# Crystals of space group Cmmm that contain fluorine and their calculated lattice parameter b, mean nearest-neighbour distance and lattice parameter c

We calculated the lattice parameter b, mean nearest-neighbour distance and lattice parameter c of 7 crystals of space group Cmmm that contain fluorine using CHGNet 0.3.0 as implemented in the chgnet package, and the results are collected in the following table. The mean atomic mass requires no calculation, as it is fixed by the chemical formula.

```
crystal   b (Å)  mean nearest-neighbour distance (Å)  c (Å)  mean atomic mass (u)
SiPbN2F2  7.771                                 1.91   2.97                  50.2
MgCoF4    6.734                                 2.02   3.14                  26.5
CrCuF4    7.194                                 2.00   3.16                  31.9
CoNiF4    6.690                                 2.03   3.17                  32.3
MgHgF4    7.386                                 2.07   3.25                  50.1
MnCuF4    6.693                                 2.05   3.30                  32.4
CoPdF4    6.875                                 2.05   3.32                  40.2
```

Of all entries, MgHgF4 shows the largest mean nearest-neighbour distance, 2.07 Å, and SiPbN2F2 the smallest, 1.91 Å. Across the table, the mean nearest-neighbour distance generally follows the lattice parameter c: where the lattice parameter c is larger, the mean nearest-neighbour distance is usually larger too. This trend does not hold for every pair, however. Of CoPdF4 and MgHgF4, CoPdF4 has the larger lattice parameter c (3.32 Å against 3.25 Å), yet its mean nearest-neighbour distance (2.05 Å) is smaller than that of MgHgF4 (2.07 Å).